The table below lists the maximum atomic spin moment and gap between filled and empty levels of 6 point defects in crystals that contain selenium, all calculated with SCAN+rVV10 in VASP. The crystal structures were relaxed beforehand with r2SCAN.

| crystal | crystal structure | defect | max. spin moment of an atom (μB) | gap between filled and empty levels (eV) |
|---|---|---|---|---|
| Zn4CdTeSe4 | R3m | Se vacancy (site 1 of 4), cell of 29 atoms | 0.00 | 0.02 |
| Ag3SeNO3 | R3c | Br-doped, cell of 32 atoms | 0.19 | 0.00 |
| Cd5HgSe5S | R3 | Sb-doped, cell of 48 atoms | 0.22 | 0.18 |
| MgMnCr4Se8 | F-43m | Cd-doped, cell of 28 atoms | 4.32 | 0.00 |
| Cu2ZnSnSe4 | I-4 | W-doped, cell of 40 atoms | 1.36 | 0.03 |
| Sc2Se3 | R-3 | Hf-doped, cell of 40 atoms | 0.15 | 0.00 |

In this table the maximum atomic spin moment and the gap between filled and empty levels show no clear relation to each other.